The values below are band gap and ionisation energy of 8 single layers, computed with r2SCAN as implemented in GPAW. The crystal structures were relaxed beforehand with a different method, PBEsol.

| crystal | band gap (eV) | ionisation energy (eV) |
|---|---|---|
| ZnGeCl6 | 3.1 | 8.04 |
| Sb2Se3 | 0.8 | 5.54 |
| MgI2 | 4.3 | 6.69 |
| ZnCdCl4 | 4.9 | 8.17 |
| MgCdCl4 | 5.0 | 8.27 |
| PtSnS4 | 1.5 | 6.38 |
| TiCl3 | 0.3 | 5.50 |
| SnO | 3.4 | 5.79 |

The ionisation energy generally follows the band gap: a larger band gap mostly comes with a higher ionisation energy. Compare MgI2 and ZnGeCl6: the band gap is 4.3 eV for MgI2 and 3.1 eV for ZnGeCl6, yet the ionisation energy of MgI2, 6.69 eV, is lower than that of ZnGeCl6, 8.04 eV. The band gap ranges from 0.3 eV for TiCl3 to 5.0 eV for MgCdCl4.